Crystals that contain copper compared by mean nearest-neighbour distance and formation energy

For 9 crystals that contain copper we calculated the mean nearest-neighbour distance and formation energy with optB88-vdW, running VASP 6.6.1, and the results are summarised below.

```
crystal   structure  mean nearest-neighbour distance (Å)  formation energy (eV/atom)
CuPd2Sn      P4/mmm                                2.796                     −0.3467
NiCu2Pb     Heusler                                2.700                      0.2888
CuAuPd2        P3m1                                2.694                     −0.0335
TiCu3    Cu3Au type                                2.671                      0.1096
Al2CuIr      P4/mmm                                2.592                     −0.5782
NiCu2Pt         R3m                                2.548                     −0.0155
Al2CuPt        P3m1                                2.544                     −0.2785
Cu2Ge         P-62m                                2.538                      0.1151
Al2CuRh        P3m1                                2.519                     −0.2177
```

At the top end, NiCu2Pb reaches a formation energy of 0.2888 eV/atom, and at the bottom end Al2CuIr has −0.5782 eV/atom. The mean nearest-neighbour distance and the formation energy do not appear to be related here in any clear way. The mean formation energy is −0.3581 eV/atom for the 3 crystals that contain aluminium and 0.0196 eV/atom for the others.